Here are 9 crystals of 5 elements with their Debye temperature, density and formation energy. Every value comes from a SevenNet-0 calculation in SevenNet 0.13.0.

\begin{tabular}{lrrr}
\hline
crystal & elastic Debye temperature (K) & density (g/cm³) & formation energy (eV/atom) \\
\hline
KNaTaNbO6 (Pmmm) & 600.4 & 5.523 & -2.565 \\
CaLi2MgP2O8 (P-3) & 546.2 & 2.961 & -2.638 \\
Ba2CaNb4PbO12 (I4/mmm) & 420.9 & 6.463 & -2.566 \\
Sr2Ti2P2OF2 (I4/mmm) & 395.0 & 4.330 & -2.415 \\
MnFe3CoNiPt2 (Amm2) & 274.2 & 12.091 & -0.059 \\
Li2MgSnSe3S (Pc) & 210.0 & 3.461 & -0.980 \\
Ga2CuAgTeSe3 (P1) & 183.7 & 5.480 & -0.419 \\
Li2SeC2SN2 (P1) & 174.5 & 1.613 & -0.365 \\
CuAgHgSnSe4 (Aem2) & 127.5 & 6.075 & -0.228 \\
\hline
\end{tabular}

KNaTaNbO6 has the highest Debye temperature in the table, 600.4 K, while CuAgHgSnSe4 has the lowest, 127.5 K. On the whole, the crystals with a higher Debye temperature are the ones with a lower formation energy. Compare MnFe3CoNiPt2 and Ga2CuAgTeSe3. The Debye temperature of MnFe3CoNiPt2 is higher (274.2 K against 183.7 K), but its formation energy is higher (-0.059 eV/atom against -0.419 eV/atom).